### Young's modulus, Poisson's ratio, bulk modulus and density for a set of crystals of space group P4/mmm

This table holds the Young's modulus, Poisson's ratio, bulk modulus and density of 9 crystals of space group P4/mmm. All values were computed in SIESTA 5.4.2 at the LDA level.

```
crystal    Young's modulus (GPa)  Poisson's ratio  bulk modulus (GPa)  density (g/cm³)
Tl2BiSb                       41           0.3589                48.7             10.6
CaSnTe2                       67           0.2706                48.6              5.6
CaMgSe2                       96           0.2301                59.3              4.1
Li6BrClO2                    108           0.1940                58.8              2.7
TaNbGe2                      173           0.3265               166.0             10.0
ZnCdO2                       182           0.3339               182.9              7.8
TaNbSi2                      182           0.3236               172.3              8.4
ScAlN2                       454           0.1864               241.0              4.3
TaNbC2                       614           0.2082               350.6             11.4
```

In most cases a crystal whose Young's modulus is higher than another's also has a bulk modulus that is higher. This does not hold for CaSnTe2 against Tl2BiSb. With 67 GPa its Young's modulus is higher than the 41 GPa of Tl2BiSb, but its bulk modulus is lower: 48.6 GPa compared with 48.7 GPa.